### Distance to the site's neighbours, substitution energy and change in volume per atom in point defects in crystals that contain silicon

Calculated with PET-MAD-S 1.6 in UPET: distance to the site's neighbours, substitution energy and change in volume per atom of 6 point defects in crystals that contain silicon.

```
crystal   crystal structure                      defect  mean distance to neighbours (Å)  substitution energy (eV)  change in volume (%)
W2Si3Ge                Cmmm  Mo-doped, cell of 24 atoms                            2.608                      −0.5                  −0.1
Pt2MoSi3             Pmc2_1  Ga-doped, cell of 24 atoms                            2.634                       0.2                   0.5
Si3GeC2               I-4m2   N-doped, cell of 30 atoms                            1.940                       0.2                  −0.2
WSi2                 P6_222  Ge-doped, cell of 27 atoms                            2.634                       0.8                   0.6
Si5Ge3C2                 Cm  Sb-doped, cell of 30 atoms                            2.491                       1.3                   1.7
ZnSiN2                  R3m  Ge-doped, cell of 28 atoms                            1.760                       2.0                   1.4
```

2.0 eV for Ge-doped ZnSiN2 is the highest substitution energy listed. The lowest is −0.5 eV, for Mo-doped W2Si3Ge. Crystals with a larger change in volume per atom mostly have a higher substitution energy as well. Against the trend, Mo-doped W2Si3Ge has a larger change in volume per atom than N-doped Si3GeC2, −0.1 % against −0.2 %, and a substitution energy that is lower, −0.5 eV against 0.2 eV. For these energies, the defects carry no charge and atoms are exchanged with the pure elements.